Elk calculations with PBEsol provided the band gaps of the 14 crystals that contain cadmium in the table. Structural relaxation preceded these calculations and was performed with PBE. Values of the mean atomic mass were not calculated but follow from the composition stated in the formula.

\begin{tabular}{lrrr}
\hline
crystal & structure & mean atomic mass (u) & band gap (eV) \\
\hline
BaCd2Sb2 & P-3m1 & 121.1 & 0.00 \\
CdHgTeS & P3m1 & 118.2 & 0.00 \\
Cd5Te3Se2 & I-4m2 & 110.3 & 0.32 \\
ZnCdTe2 & R3m & 108.2 & 0.52 \\
Cd2SnSe3 & P-3m1 & 96.7 & 0.00 \\
Mg2Cd2AgAu & P-6m2 & 96.4 & 0.00 \\
GaCd2CuSe4 & I-42m & 84.2 & 0.00 \\
CdS & NiAs type & 72.2 & 0.41 \\
CdS & P6\_3mc & 72.2 & 0.93 \\
CdS & zinc blende & 72.2 & 0.89 \\
CdO & rock salt & 64.2 & 0.00 \\
Mg3CdSe4 & P-43m & 62.7 & 1.80 \\
RbCdCl3 & cubic perovskite & 60.8 & 1.61 \\
Li2CdSiSe4 & I-4 & 58.8 & 2.20 \\
\hline
\end{tabular}

A higher mean atomic mass tends to accompany a smaller band gap, though not in every case. Although ZnCdTe2 has a higher mean atomic mass than CdO (108.2 u and 64.2 u), its band gap of 0.52 eV is larger than the 0.00 eV of CdO. Band gaps calculated with PBEsol are usually smaller than measured values.